# A table of computed band gap, effective hole mass and effective electron mass for crystals that contain copper

This table gives computed band gap, effective hole mass and effective electron mass for 6 crystals that contain copper. The calculations used rSCAN as implemented in GPAW 26.7.0.

| crystal | structure | band gap (eV) | hole mass (mₑ) | electron mass (mₑ) |
|---|---|---|---|---|
| TaCu3S4 | P-43m | 2.1 | 0.82 | 1.199 |
| TaCu3Se4 | P-43m | 1.8 | 0.65 | 1.052 |
| CuI | zinc blende | 1.6 | 0.49 | 0.181 |
| TaCu3Te4 | P-43m | 1.3 | 0.43 | 0.979 |
| CuBr | zinc blende | 0.9 | 0.63 | 0.185 |
| Cu3SbS4 | I-43m | 0.5 | 1.49 | 0.177 |

Crystals with a larger band gap tend to have a larger effective electron mass. The trend is not strict. Compare CuI with TaCu3Te4. The band gap is larger for CuI (1.6 eV against 1.3 eV). The effective electron mass is smaller for CuI (0.181 mₑ against 0.979 mₑ). Among these crystals, the band gap is largest for TaCu3S4 (2.1 eV). It is smallest for Cu3SbS4 (0.5 eV).